For 8 crystals that contain sulfur, the table lists the mean nearest-neighbour distance and effective electron mass as computed with PBE+D3(BJ). I ran all calculations in VASP 6.6.1.

| crystal | structure | mean nearest-neighbour distance (Å) | electron mass (mₑ) |
|---|---|---|---|
| In4Se3S | C2/m | 2.6152 | 0.089 |
| In6Te5S | Cm | 2.8039 | 0.112 |
| Sn3Se4S2 | R3 | 2.6545 | 0.291 |
| As4SeS5 | Cm | 2.4033 | 0.293 |
| HfSn3S8 | C2/m | 2.5645 | 0.464 |
| W4Se5S3 | P3m1 | 2.4835 | 0.511 |
| Hg3TeS2 | C2 | 2.4720 | 0.518 |
| Li4H4SeSO10 | P1 | 1.4677 | 1.193 |

A larger effective electron mass mostly goes along with a smaller mean nearest-neighbour distance in this set. An exception: W4Se5S3 has a larger effective electron mass than As4SeS5 (0.511 mₑ against 0.293 mₑ), yet its mean nearest-neighbour distance of 2.4835 Å is larger than the 2.4033 Å of As4SeS5.